Crystals that contain gallium compared by mean nearest-neighbour distance, elastic constant C11 and bulk modulus

For 11 crystals that contain gallium we tabulate the mean nearest-neighbour distance, elastic constant C11 and bulk modulus. These are computed results, obtained with PBEsol using VASP 6.6.1.

```
crystal                mean nearest-neighbour distance (Å)  C11 (GPa)  bulk modulus (GPa)
TiGaFeCo (F-43m)                                      2.48     364.12              215.54
ScAlGa2O6 (R3)                                        1.92     367.36              210.66
Ti2GaC (R-3m)                                         2.27     320.32              147.60
La2Al3Ga3Pd4 (P6/mmm)                                 2.70     175.33              115.15
AlGaAu (half-Heusler)                                 2.61     129.02              105.36
Ga3P2N (P3m1)                                         2.15     166.47               98.86
AlGaIn4P6 (P3m1)                                      2.45     120.82               71.30
Al2GaSb2P (P3m1)                                      2.51     109.61               60.53
GaIn2Sb2P (I-4m2)                                     2.62      92.82               52.13
AlGa2In2Sb5 (R3m)                                     2.69      82.76               47.51
ZnGaInTe4 (I-4)                                       2.67      50.68               32.64
```

The highest bulk modulus in the table belongs to TiGaFeCo, at 215.54 GPa, and the lowest to ZnGaInTe4, at 32.64 GPa. There is a tendency, rather than a strict rule, for a higher elastic constant C11 to accompany a higher bulk modulus.

One case running against this is ScAlGa2O6, whose elastic constant C11 (367.36 GPa) exceeds that of TiGaFeCo (364.12 GPa) while its bulk modulus (210.66 GPa) is lower than that of TiGaFeCo (215.54 GPa). The 4 crystals that contain indium have a mean bulk modulus of 50.89 GPa, the others a mean of 136.24 GPa. Calculations of this kind do not show whether all of these crystals can actually be made, and some of them exist only on paper.